The volume per atom and Poisson's ratio shown here were calculated for 9 crystals of two elements with UPET 0.3.1 at the PET-OMat-S level.

```
crystal               volume per atom (Å³)  Poisson's ratio
AgAu4 (R-3m)                        17.898            0.458
Pd3Pt2 (C2/m)                       15.357            0.402
In2Pt (antifluorite)                22.540            0.380
Mn7Co (Im-3m)                       11.447            0.380
Ni2W3 (Immm)                        14.114            0.361
CdTe (P3_121)                       32.315            0.331
FePb2 (rutile)                      24.260            0.308
IrP3 (Im-3)                         16.454            0.237
SiC (C2/m)                          11.039            0.185
```

No crystal in the table exceeds the Poisson's ratio of AgAu4, 0.458, and none falls below that of SiC, 0.185. Across these crystals, the Poisson's ratio varies without a clear dependence on the volume per atom.